All of the numbers in the following table come from calculations with EAM, run in LAMMPS. They give the Young's modulus, transverse speed of sound, mean nearest-neighbour distance and density of 11 crystals that contain platinum.

| crystal | Young's modulus (GPa) | transverse speed of sound (km/s) | mean nearest-neighbour distance (Å) | density (g/cm³) |
|---|---|---|---|---|
| Ta3Pt (Pm-3n) | 140.0 | 1.74 | 2.704 | 16.907 |
| Ni2PdPt (I-4m2) | 145.8 | 1.97 | 2.614 | 13.605 |
| AgPtMo6 (Pm-3) | 285.7 | 3.13 | 2.602 | 11.203 |
| Ta8Ni3Pt (I4_122) | 141.5 | 1.82 | 2.574 | 15.710 |
| Cu3Pt (Cu3Au type) | 140.3 | 1.95 | 2.555 | 13.572 |
| Fe3NiPdPt (Pmm2) | 126.4 | 1.98 | 2.545 | 11.726 |
| Co2Ni6Pd3Pt (Pmm2) | 153.6 | 2.26 | 2.544 | 11.076 |
| CoPt (P4/nmm) | 180.2 | 2.01 | 2.534 | 16.323 |
| Fe2Ni3Pt3 (Pmm2) | 135.9 | 1.82 | 2.502 | 14.855 |
| Fe2Ni5Pt (Pmmm) | 169.3 | 2.39 | 2.492 | 11.031 |
| Co2Ni8PdPt (Pm) | 179.6 | 2.50 | 2.473 | 10.693 |

Of all the crystals listed, AgPtMo6 has the highest Young's modulus (285.7 GPa) and Fe3NiPdPt the lowest (126.4 GPa). There is a clear trend between the transverse speed of sound and the Young's modulus. On the whole, the crystals with a higher transverse speed of sound also show a higher Young's modulus. We should not expect the rule to hold for every pair. For Fe3NiPdPt and Ta8Ni3Pt, the transverse speed of sound values are 1.98 km/s and 1.82 km/s, so Fe3NiPdPt has the higher one, but the Young's modulus values are 126.4 GPa and 141.5 GPa, and the Young's modulus of Fe3NiPdPt is lower. The tendency also fails for Fe2Ni5Pt compared with CoPt. Here Fe2Ni5Pt is the crystal with the higher transverse speed of sound (2.39 km/s versus 2.01 km/s), and still its Young's modulus is lower, since it comes to 169.3 GPa, whereas CoPt has 180.2 GPa.